Formation energy and density of states near the Fermi level of crystals that contain lead

In the table, 7 crystals that contain lead are given with their formation energy and density of states near the Fermi level, which were obtained from PBEsol calculations in VASP. No calculation is needed for the mean atomic mass, which is given by the formula.

| crystal | structure | formation energy (eV/atom) | mean atomic mass (u) | DOS within 0.2 eV of the Fermi level (states/eV per atom) |
|---|---|---|---|---|
| YPbPS | P4/mmm | -1.0673 | 90 | 0.07 |
| CaTi2PbS6 | P4/mmm | -1.1186 | 54 | 0.29 |
| BaSn2PbSe6 | P4/mmm | -0.4674 | 106 | 0.41 |
| Li2InPb | Heusler | -0.2962 | 84 | 0.33 |
| Ge4SnPb3 | Pmm2 | 0.2252 | 129 | 0.14 |
| AlPb | C2/m | 0.1959 | 117 | 0.44 |
| Ti2NbPbO6 | P4/mmm | -2.0923 | 49 | 0.74 |

The highest formation energy in the table is found for Ge4SnPb3 (0.2252 eV/atom), the lowest for Ti2NbPbO6 (-2.0923 eV/atom). Crystals with a higher formation energy tend to have a higher mean atomic mass as well. An exception is found for Li2InPb and YPbPS: the formation energy of Li2InPb is higher (-0.2962 eV/atom against -1.0673 eV/atom), yet its mean atomic mass is lower (84 u against 90 u).